This table collects mean nearest-neighbour distance and density for 9 crystals that contain tungsten, all obtained from PBEsol calculations in VASP.

| crystal | mean nearest-neighbour distance (Å) | density (g/cm³) |
|---|---|---|
| ReW6Mo (P2/m) | 2.7102 | 18.5 |
| TaWMo3As5 (P3m1) | 2.5455 | 10.6 |
| Ta2W3C2N3 (Amm2) | 2.1881 | 15.6 |
| Ag3W (Fm-3m) | 2.7635 | 13.0 |
| W3SeO12 (R-3) | 1.8514 | 7.1 |
| ReWMo2O12 (I4mm) | 1.8214 | 5.7 |
| Hf2WMoO10 (Cm) | 1.8844 | 7.0 |
| WSe3 (C2/m) | 2.4669 | 7.8 |
| W2GeSnO8 (Cmm2) | 1.9299 | 7.5 |

ReW6Mo has the highest density in the table, 18.5 g/cm³, and ReWMo2O12 the lowest, 5.7 g/cm³. The mean nearest-neighbour distance and the density tend to rise together. Where the mean nearest-neighbour distance is larger, the density is mostly higher. The tendency does not hold for TaWMo3As5 and Ta2W3C2N3. Although TaWMo3As5 has the larger mean nearest-neighbour distance, 2.5455 Å against 2.1881 Å, its density of 10.6 g/cm³ is lower than the 15.6 g/cm³ of Ta2W3C2N3.